**Table of Young's modulus, elastic constant C11 and longitudinal speed of sound for crystals that contain strontium**

What follows are calculated Young's modulus, elastic constant C11 and longitudinal speed of sound for 10 crystals that contain strontium. I did the calculations in VASP at the PBEsol level.

```
crystal	structure	Young's modulus (GPa)	C11 (GPa)	longitudinal speed of sound (km/s)
Sr2CaO3	P-3m1	157.8	179.8	6.33
SrGa2Pt3	P6/mmm	178.6	229.1	4.36
SrMgSe2	P4/mmm	79.9	93.2	4.66
Sr2AuP	Heusler	76.4	108.7	3.74
BaSrHfGeO6	F-43m	270.0	315.6	6.55
SrInSn	P6_3/mmc	57.1	76.6	3.41
SrTe2	I4/mcm	53.3	60.9	3.39
SrGa2	P6/mmm	82.8	113.7	4.29
SrCaSn2O6	Fm-3m	228.2	313.5	6.95
SrAlGeH	P3m1	100.0	144.6	5.11
```

Of all the crystals here, SrCaSn2O6 has the highest longitudinal speed of sound, 6.95 km/s, and SrTe2 the lowest longitudinal speed of sound, 3.39 km/s. As far as I can see, Young's modulus and longitudinal speed of sound tend to rise together here. Compare SrGa2Pt3 with SrAlGeH. The Young's modulus of SrGa2Pt3 is 178.6 GPa, that of SrAlGeH 100.0 GPa, but the longitudinal speed of sound of SrGa2Pt3, 4.36 km/s, is lower than that of SrAlGeH, 5.11 km/s. Among the 3 crystals that contain oxygen, the mean longitudinal speed of sound is 6.61 km/s, compared with 4.14 km/s for the remaining ones.